**Density of states near the Fermi level and substitution energy of copper-doped crystals**

We calculated density of states near the Fermi level and substitution energy for 15 copper-doped crystals with PBEsol, running Quantum ESPRESSO 7.5. The values follow.

```
crystal,crystal structure,defect,DOS within 0.4 eV of the Fermi level (states/eV per atom),substitution energy (eV)
Hg2TeS,R3m,"Cu-doped, cell of 28 atoms",0.16,-0.06
CoRh,R-3m,"Cu-doped, cell of 32 atoms",1.33,0.10
MnGaNi,P6_3/mmc,"Cu-doped, cell of 36 atoms",0.63,0.14
ScNi2,cubic Laves,"Cu-doped, cell of 24 atoms",0.76,0.40
TaNbAl6,Cmmm,"Cu-doped, cell of 32 atoms",0.25,0.48
Rh,fcc,"Cu-doped, cell of 27 atoms",1.39,0.52
CaNi4Si2Pb,P-6m2,"Cu-doped, cell of 32 atoms",0.58,0.54
AlCo2Ni,I4/mmm,"Cu-doped, cell of 32 atoms",1.15,0.54
Ir,fcc,"Cu-doped, cell of 27 atoms",0.96,0.79
TiPd2WSi4,P4/mmm,"Cu-doped, cell of 32 atoms",0.46,0.93
Ti3Au,Pm-3n,"Cu-doped, cell of 32 atoms",1.11,1.37
Co9S8,Fm-3m,"Cu-doped, cell of 34 atoms",0.49,1.53
LaRu2P2,I4/mmm,"Cu-doped, cell of 25 atoms",0.56,1.54
BeCo,CsCl type,"Cu-doped, cell of 32 atoms",0.98,1.87
CoP,Pnma,"Cu-doped, cell of 32 atoms",0.51,2.04
```

The density of states near the Fermi level is highest for Cu-doped Rh and lowest for Cu-doped Hg2TeS. Substitution energy and density of states near the Fermi level show no clear relation in this table. Energies are given for neutral defects, with the pure elements as the source and sink of atoms.